## Volume per atom and Young's modulus of crystals of space group C2/m

For 7 crystals of space group C2/m we calculated the volume per atom and Young's modulus with PBEsol, using the unnamed plane-wave code, and the results are collected in the table below. Calculations of this kind do not show whether all of these crystals can be made, and some of them exist only on paper.

```
crystal      volume per atom (Å³)  Young's modulus (GPa)
Sc3In2N5                   11.713                  301.4
ScGa4In3O12                11.413                  203.8
Al2GaCu3S6                 18.485                   64.0
LaGaO3                     14.809                  123.4
Mg6Se5S                    19.750                  111.6
Na3Li3CdBr8                24.654                   29.2
ZrTi5N6                     9.752                  462.4
```

Across the table, the volume per atom ranges from 9.752 Å³ for ZrTi5N6 to 24.654 Å³ for Na3Li3CdBr8. The volume per atom and the Young's modulus broadly move in opposite directions: a larger volume per atom usually comes with a lower Young's modulus. A counterexample is Sc3In2N5, whose volume per atom (11.713 Å³) is larger than that of ScGa4In3O12 (11.413 Å³) but whose Young's modulus (301.4 GPa) is higher than the value for ScGa4In3O12 (203.8 GPa).